## Data set: shear modulus and density of crystals of space group Pm that contain silicon

For each of 16 crystals of space group Pm that contain silicon, the file records the shear modulus and density as calculated with SevenNet-0 using SevenNet.

```
crystal	shear modulus (GPa)	density (g/cm³)
TiSi2SnO8	122	5.0
V2W2Si5Ge3	68	8.2
ZrHf2TiSi4	62	7.5
NiPtRu2Si4	53	8.6
Ni2IrRuSi4	50	8.2
HfCo2PdSi4	44	7.7
Co2Pt2Si3Ge	43	9.9
Ti2TaPd3Si2Ge	39	8.7
CoNi7Si4Ge4	36	7.1
NiPt2IrSi4	36	10.8
Ni4Si3Ge	35	6.5
NiPdPt2Si4	35	9.6
Ni3PtSiGe3	31	9.1
Ti2TaPd3SiGe2	30	9.0
Ni4Pt2Si5Ge	21	8.9
Si3Ge3Sn2	17	4.5
```

The values of density span from 4.5 g/cm³ (Si3Ge3Sn2) up to 10.8 g/cm³ (NiPt2IrSi4). Sorting by density does not bring the values of shear modulus into any recognisable order. Taking only the 6 crystals that contain platinum, the mean density comes to 9.5 g/cm³. The other crystals give a mean of 7.2 g/cm³.